For 10 crystals that contain lead, the maximum zone-centre phonon frequency without LO shift, volume per atom and density listed here come from calculations with r2SCAN, carried out in VASP. One column stands apart: the mean atomic mass is read off the formula, not obtained from the calculations.

| crystal | structure | max. phonon at Γ, no LO shift (cm⁻¹) | mean atomic mass (u) | volume per atom (Å³) | density (g/cm³) |
|---|---|---|---|---|---|
| PbBrCl | Cmmm | 220 | 107.52 | 35.97 | 5.0 |
| CdPb2Te2Se | P3m1 | 145 | 143.50 | 40.21 | 5.9 |
| SiPbAs2 | I-42d | 398 | 96.28 | 25.20 | 6.3 |
| CdPbS2 | P4/mmm | 180 | 95.93 | 23.51 | 6.8 |
| Hg3PbTe4 | P-43m | 118 | 164.92 | 38.71 | 7.1 |
| Pb4Se3S | P4/mmm | 175 | 137.22 | 28.82 | 7.9 |
| GePb2C | P-4m2 | 431 | 124.76 | 25.30 | 8.2 |
| MoPbO3 | cubic perovskite | 567 | 70.23 | 12.79 | 9.1 |
| SnPbO3 | cubic perovskite | 698 | 74.78 | 13.45 | 9.2 |
| Au3Pb | Fm-3m | 88 | 199.53 | 20.43 | 16.2 |

As a rule, crystals with a higher density here have a smaller volume per atom, though the pattern is not without exceptions. The comparison between Hg3PbTe4 and SiPbAs2 breaks the pattern. The density is 7.1 g/cm³ for Hg3PbTe4 and 6.3 g/cm³ for SiPbAs2, but the volume per atom of Hg3PbTe4, 38.71 Å³, is larger than the 25.20 Å³ found for SiPbAs2. At first sight it seems odd that Hg3PbTe4 is the denser of the two, since its atoms take up more room than those of SiPbAs2. The explanation lies in their mass: the atoms of Hg3PbTe4 weigh 164.92 u on average, against 96.28 u for SiPbAs2, and that is enough to outweigh the larger volume per atom.